# Maximum zone-centre phonon frequency without LO shift, volume per atom and isotopically pure lattice thermal conductivity at 300 K for a set of crystals that contain arsenic

The maximum zone-centre phonon frequency without LO shift, volume per atom and isotopically pure lattice thermal conductivity at 300 K in the following table were computed in the unnamed plane-wave code with PBEsol, for 6 crystals that contain arsenic.

| crystal | structure | max. phonon at Γ, no LO shift (cm⁻¹) | volume per atom (Å³) | lattice thermal conductivity at 300 K, single isotopes (W/(m K)) |
|---|---|---|---|---|
| Ga3AsP2 | P-4m2 | 372.4 | 20.92 | 34.78 |
| Ga3AlAs4 | P-43m | 354.4 | 22.70 | 30.11 |
| AlGaIn2As4 | R3m | 355.1 | 25.40 | 16.13 |
| Al2In3As5 | R3m | 358.0 | 25.96 | 14.61 |
| GaIn3As4 | Pmm2 | 240.8 | 26.75 | 14.44 |
| Ga2In3As5 | Imm2 | 249.0 | 25.87 | 13.49 |

The isotopically pure lattice thermal conductivity at 300 K and the volume per atom mostly move in opposite directions here: when the isotopically pure lattice thermal conductivity at 300 K is higher, the volume per atom tends to be smaller. Al2In3As5 and Ga2In3As5 go against this. The isotopically pure lattice thermal conductivity at 300 K of Al2In3As5 is higher (14.61 W/(m K) against 13.49 W/(m K)), but its volume per atom is larger than that of Ga2In3As5 (25.96 Å³ against 25.87 Å³). The smallest volume per atom belongs to Ga3AsP2, at 20.92 Å³. The largest belongs to GaIn3As4, at 26.75 Å³.